Crystals of four elements: maximum atomic spin moment and degree of spin polarisation near the Fermi level

This exercise uses 12 crystals of four elements. Their maximum atomic spin moment and degree of spin polarisation near the Fermi level come from calculations with PW91 in VASP 6.6.1. Before these calculations, the structures had been relaxed with PBEsol.

| crystal | structure | max. spin moment of an atom (μB) | degree of spin polarisation (%) |
|---|---|---|---|
| K2MnAgF6 | Fm-3m | 3.728 | 100.0 |
| K2MnCuF6 | Fm-3m | 4.062 | 100.0 |
| CrRhS2O2 | Cmmm | 2.171 | 57.5 |
| Ba2RuPbO6 | P4/mmm | 1.791 | 49.3 |
| CaCoAgAs2 | I-4m2 | 0.756 | 47.0 |
| VAlAsN | P3m1 | 1.817 | 46.5 |
| Mn6ZnSnC2 | P4/mmm | 1.667 | 37.5 |
| MnAl2ReSn2 | P-4m2 | 2.563 | 31.2 |
| CaCoNiP2 | I-4m2 | 0.429 | 24.8 |
| RhMoS2O2 | Cmmm | 0.727 | 20.2 |
| BaSrRu2O6 | Imm2 | 1.131 | 7.2 |
| HfCoNiSi2 | I-4m2 | 0.084 | 2.5 |

The mean degree of spin polarisation near the Fermi level is 67.2 % for the 4 crystals that contain manganese. For the others it is 31.9 %. Sort the crystals by degree of spin polarisation near the Fermi level. The maximum atomic spin moment then mostly grows as well. So a higher degree of spin polarisation near the Fermi level tends to mean a larger maximum atomic spin moment. Not every pair follows the trend. Take Ba2RuPbO6 and MnAl2ReSn2, with a degree of spin polarisation near the Fermi level of 49.3 % and 31.2 %. The maximum atomic spin moment values are 1.791 μB and 2.563 μB. So the maximum atomic spin moment of Ba2RuPbO6 is smaller, against the trend.